# Computed volume per atom, net spin moment per atom and degree of spin polarisation near the Fermi level of crystals that contain palladium

Below are calculated volume per atom, net spin moment per atom and degree of spin polarisation near the Fermi level for 9 crystals that contain palladium. The calculations used PW91 and ran in VASP.

```
crystal,structure,volume per atom (Å³),net moment per atom (μB),degree of spin polarisation (%)
FePd,CsCl type,14.17,1.7,84.90
FePd,P4/mmm,13.83,1.6,62.20
FePd,R-3m,13.93,1.6,70.18
Co3Pd,P4/mmm,12.11,1.3,73.12
CoPd,CsCl type,13.52,1.1,88.50
CoPd,WC type,13.41,1.1,75.54
CoPd,R-3m,13.39,1.1,75.95
Ni3Pd,P4/mmm,12.12,0.5,74.69
NiPd,R-3m,13.38,0.5,77.13
```

FePd (CsCl type) has the largest volume per atom in the table, at 14.17 Å³. Co3Pd has the smallest, at 12.11 Å³. As a rule, the volume per atom goes up with the net spin moment per atom. It is a tendency, not a law.

The tendency does not hold for Co3Pd and CoPd (CsCl type). With 1.3 μB against 1.1 μB, Co3Pd has the larger net spin moment per atom, but with 12.11 Å³ against 13.52 Å³, its volume per atom is smaller. The 3 crystals that contain iron have a mean volume per atom of 13.98 Å³. The others average 12.99 Å³.